Covered here: 10 point defects in crystals that contain cadmium, each with its defect formation energy and maximum gap near the Fermi level as calculated by PBEsol in Quantum ESPRESSO.

\begin{tabular}{lrrrr}
\hline
crystal & crystal structure & defect & defect formation energy (eV) & max. gap near the Fermi level (eV) \\
\hline
Ga2CdO4 & spinel & Ga-on-Cd antisite, cell of 28 atoms & -0.602 & 1.5 \\
Ga2CdGeN4 & I-4 & Ga-on-Ge antisite, cell of 32 atoms & 1.039 & 1.0 \\
Na2Cd3S4 & P-43m & Na vacancy (site 1 of 2), cell of 35 atoms & 2.214 & 1.3 \\
ZnCdO2 & P-4m2 & O vacancy, −2.4\% biaxial strain in the (001) plane, cell of 31 atoms & 2.702 & 1.1 \\
CdGeH2O4 & Pm & Cd vacancy, cell of 31 atoms & 4.493 & 2.1 \\
In2CdO4 & spinel & Cd vacancy, cell of 27 atoms & 5.796 & 1.0 \\
Zn2CdSeS2 & P3m1 & S vacancy (next to 1 Cd and 3 Zn), cell of 23 atoms & 3.298 & 1.2 \\
Cd5Te3Se2 & Cm & Se-on-Te antisite (site 2 of 3), cell of 30 atoms & -0.352 & 0.4 \\
Cd4PbS5 & C2/m & S vacancy (next to 6 Cd), cell of 29 atoms & 2.822 & 0.5 \\
CdS & zinc blende & H interstitial, cell of 33 atoms & 1.619 & 1.0 \\
\hline
\end{tabular}

Between defect formation energy and maximum gap near the Fermi level, the table shows no evident link. The Cd vacancy in CdGeH2O4 has the largest maximum gap near the Fermi level in the table, at 2.1 eV, and the Se-on-Te antisite in Cd5Te3Se2 the smallest, at 0.4 eV.

Defect energies here are for neutral defects, with atoms exchanged with the pure elements.